We calculated the mean nearest-neighbour distance and density of 20 crystals that contain lutetium with CHGNet 0.3.0, using the chgnet package, and list them in the table. The mean atomic mass listed here follows from the formula and is not an outcome of the calculations.

| crystal | mean nearest-neighbour distance (Å) | mean atomic mass (u) | density (g/cm³) |
|---|---|---|---|
| LuInAu2 (Heusler) | 2.9969 | 171 | 13.698 |
| LuIr2Si2 (I4/mmm) | 2.5299 | 123 | 12.549 |
| LuPtSb (half-Heusler) | 2.8286 | 164 | 11.719 |
| LuAuSn (half-Heusler) | 2.8801 | 164 | 11.075 |
| LuRh3B2 (P6/mmm) | 2.3480 | 84 | 10.648 |
| Lu3InN (Pm-3m) | 2.5378 | 131 | 10.541 |
| LuNi4Sn (F-43m) | 2.6083 | 88 | 10.313 |
| LuCo3B2 (P6/mmm) | 2.2071 | 62 | 9.700 |
| Lu2SeO2 (P-3m1) | 2.3671 | 92 | 9.302 |
| LuZn (CsCl type) | 3.0327 | 120 | 9.294 |
| LuH2 (fluorite) | 2.1772 | 59 | 9.247 |
| LuPb2AsO6 (P4/mmm) | 2.1331 | 76 | 9.194 |
| Lu2O3 (R-3) | 2.1778 | 80 | 9.149 |
| Lu4PdGe8 (Pmm2) | 2.6992 | 107 | 8.822 |
| LuNi2B2C (I4/mmm) | 1.8397 | 54 | 8.640 |
| Lu2VBiO8 (I-4) | 1.9717 | 61 | 8.229 |
| LuFeO3 (P6_3cm) | 2.0231 | 56 | 7.535 |
| LuBO3 (R-3c) | 1.5574 | 47 | 6.852 |
| Lu2Si2O7 (C2/m) | 1.7436 | 47 | 6.160 |
| NaLuTi2O6 (Amm2) | 1.9545 | 39 | 5.377 |

Crystals with a higher density tend to have a higher mean atomic mass as well. One exception is LuCo3B2, which has a higher density than Lu4PdGe8 (9.700 g/cm³ against 8.822 g/cm³) but a lower mean atomic mass (62 u against 107 u). That Lu4PdGe8 is less dense than LuCo3B2 despite its heavier atoms is explained by its larger volume per atom, 20.1 Å³ compared with 10.7 Å³. Because density equals the mean atomic mass over the volume per atom, the extra room wins.